# Computed electron affinity and band gap across films with (100) faces

For 10 films with (100) faces, the electron affinity and band gap were calculated with PBE using VASP 6.6.1, and the table gives the results.

\begin{tabular}{lrrrr}
\hline
crystal & crystal structure & film & electron affinity (eV) & band gap (eV) \\
\hline
SiSn(100) & Pmma & 10.5 Å, H-capped & 3.685 & 0.83 \\
CaMnO3(100) & Pnma & 8.0 Å & 5.260 & 0.25 \\
Si3Sn(100) & Fmm2 & 8.1 Å, H-capped & 3.558 & 1.19 \\
Ag2S(100) & Cmcm & 4.6 Å & 3.444 & 2.23 \\
TiO2(100) & Pbcn & 9.2 Å & 5.393 & 2.37 \\
NaZnSb(100) & P4/nmm & 8.9 Å & 3.305 & 0.16 \\
ZrHfO4(100) & Cmmm & 13.8 Å & 3.622 & 3.72 \\
Na5Br4Cl(100) & I4/mmm & 6.3 Å & 2.372 & 3.32 \\
Si2PbC3(100) & Imm2 & 6.5 Å & 4.741 & 0.31 \\
AlGaO3(100) & C2/m & 20.9 Å & 4.200 & 2.71 \\
\hline
\end{tabular}

Of all entries, ZrHfO4(100) reaches the largest band gap (3.72 eV) and NaZnSb(100) the smallest (0.16 eV). Across the table, the band gap says little about the electron affinity.